This table gathers the elastic constant C11 and elastic constant C13 of 10 crystals that contain gallium, all computed at the MACE-MPA-0 level with MACE.

| crystal | C11 (GPa) | C13 (GPa) |
|---|---|---|
| Sc2AlGaO6 (P-6m2) | 290.62 | 126 |
| GaBiN2 (R-3m) | 127.62 | 97 |
| GaInO3 (R3c) | 295.06 | 95 |
| TiGaP (P-62m) | 116.13 | 90 |
| MgMn2GaNi4 (R-3m) | 254.37 | 66 |
| GaCuC2O6 (R-3) | 188.75 | 51 |
| Ga7As3PN3 (R3m) | 115.75 | 49 |
| Ga4In4Sb3As5 (P3m1) | 78.96 | 27 |
| Al2Ga3InSb6 (P3m1) | 85.21 | 27 |
| SrGaGeH (P3m1) | 104.07 | 25 |

Read row by row, the table suggests that the elastic constant C13 mostly follows the elastic constant C11 upward. The trend fails for MgMn2GaNi4 against GaBiN2: MgMn2GaNi4 leads in elastic constant C11 (254.37 GPa against 127.62 GPa), but its elastic constant C13 is lower (66 GPa against 97 GPa).

Those 3 crystals that contain oxygen average 258.14 GPa in elastic constant C11, while the remaining ones average 126.02 GPa. Similar elastic constants C11 of 116.13 GPa and 115.75 GPa conceal a clear difference in elastic constant C13 between TiGaP and Ga7As3PN3: 90 GPa compared with 49 GPa.